# Computed volume per atom, density and formation energy across crystals of space group Pm

Calculations with PBE in VASP 6.6.1 gave the volume per atom, density and formation energy shown here. The set covers 14 crystals of space group Pm. Densities from PBE are usually slightly too low. This is because its volumes are usually slightly too large.

```
crystal      volume per atom (Å³)  density (g/cm³)  formation energy (eV/atom)
Si4GeSn2C                    21.6            4.178                       0.302
MgMnTeO                      17.1            5.397                      -0.957
HfSi3Pb2N8                   13.8            6.764                      -0.274
Ge3SnTe2S2                   26.1            5.221                      -0.185
Si5GeN8                      10.9            3.523                      -0.912
Si10GeSn4C                   22.6            3.851                       0.219
Zr4HfTi3Si8                  16.7            5.683                      -0.844
Cd3HgSe4                     30.1            5.887                      -0.512
AlGaIn2AsP3                  24.3            4.225                      -0.325
Ga2In2SbN3                   17.3            6.409                       0.065
CsSrI2Cl                     48.5            3.489                      -1.953
Si3Ge3P8                     22.0            2.960                       0.118
TiNiW2Ge8                    16.3            8.941                      -0.043
B5Sb3As8                     21.5            4.924                       0.239
```

The formation energy spans from -1.953 eV/atom for CsSrI2Cl to 0.302 eV/atom for Si4GeSn2C. No clear trend links the formation energy to the density here.